# Crystals of three elements: Fermi velocity and density of states near the Fermi level

For 10 crystals of three elements, we calculated the Fermi velocity and density of states near the Fermi level with PBE in GPAW, and the results are collected in the table below. For the geometries, we relied on an earlier relaxation with PBE+D3(BJ). From the formula alone, the mean atomic mass is fixed, so it is not a computed result.

| crystal | structure | mean atomic mass (u) | mean Fermi velocity (×10⁵ m/s) | DOS within 0.2 eV of the Fermi level (states/eV per atom) |
|---|---|---|---|---|
| SrGeAs2 | P3m1 | 77.5 | 1.9 | 0.590 |
| ReTeS | R3m | 115.3 | 3.2 | 0.748 |
| NbSeS | R3m | 68.0 | 2.3 | 0.887 |
| Pt2TeS | R3m | 137.5 | 6.6 | 0.529 |
| NbSeS | P3m1 | 68.0 | 4.7 | 0.567 |
| GaSbAs2 | P3m1 | 85.3 | 5.6 | 0.165 |
| SnTeSe | P3m1 | 108.4 | 7.2 | 0.516 |
| HfTeSe | P3m1 | 128.4 | 4.2 | 0.219 |
| NbTeS | R3m | 84.2 | 2.2 | 0.966 |
| TiSeS | P3m1 | 53.0 | 3.7 | 0.248 |

Crystals with a higher density of states near the Fermi level tend to have a lower Fermi velocity. One departure from this trend involves Pt2TeS and HfTeSe: although the density of states near the Fermi level of Pt2TeS is higher (0.529 states/eV per atom versus 0.219 states/eV per atom), its Fermi velocity, 6.6 ×10⁵ m/s, is higher than that of HfTeSe, 4.2 ×10⁵ m/s. Likewise, NbSeS (R3m) shows a higher density of states near the Fermi level than SrGeAs2 (0.887 states/eV per atom and 0.590 states/eV per atom, respectively) but a Fermi velocity that is higher (2.3 ×10⁵ m/s against 1.9 ×10⁵ m/s). The 3 crystals that contain niobium have a mean density of states near the Fermi level of 0.807 states/eV per atom, compared with 0.431 states/eV per atom for the rest.